**Calculated formation energy and volume per atom for crystals of space group R-3m that contain silicon**

All values of formation energy and volume per atom in this table come from revPBE calculations performed with SIESTA on 6 crystals of space group R-3m that contain silicon.

```
crystal    formation energy (eV/atom)  volume per atom (Å³)
VNi4Si10                      -0.2344                 14.05
Ni4RuSi10                     -0.2907                 14.06
Ni4PtSi10                     -0.2956                 14.39
CoNi4Si10                     -0.3297                 13.55
CaSi2                         -0.3976                 22.95
Zr3SiO8                       -2.8488                 10.67
```

Among these crystals, CaSi2 has the largest volume per atom, 22.95 Å³, and Zr3SiO8 the smallest volume per atom, 10.67 Å³. Comparing the volume per atom with the formation energy across the table reveals no systematic trend.